Crystals that contain zinc: mean nearest-neighbour distance, band gap and density

This table holds calculated values for 7 crystals that contain zinc. It gives their mean nearest-neighbour distance, band gap and density. PBE+D3 in GPAW was used. The calculations do not give the mean atomic mass. The formula does.

```
crystal,structure,mean nearest-neighbour distance (Å),mean atomic mass (u),band gap (eV),density (g/cm³)
Li2ZnSiGeO6,P2,1.7591,25.1,3.4,3.0
Mg3ZnO4,Cmmm,2.1055,25.3,3.4,4.4
ZnHgS2,P-4m2,2.3964,82.5,0.6,6.1
Zn3HgSe2S2,P3m1,2.4098,77.3,0.2,5.7
MgZnSe2,P6_3mc,2.4807,61.9,1.7,4.2
MgZnAsI,P3m1,2.5276,72.9,0.4,4.1
LiMg2Zn,Heusler,2.8325,30.2,0.0,2.9
```

Crystals with a larger band gap mostly have a smaller mean nearest-neighbour distance. Compare MgZnSe2 and ZnHgS2. MgZnSe2 has a larger band gap, 1.7 eV against 0.6 eV. Yet its mean nearest-neighbour distance is larger, 2.4807 Å against 2.3964 Å. PBE+D3 tends to give band gaps below the measured ones.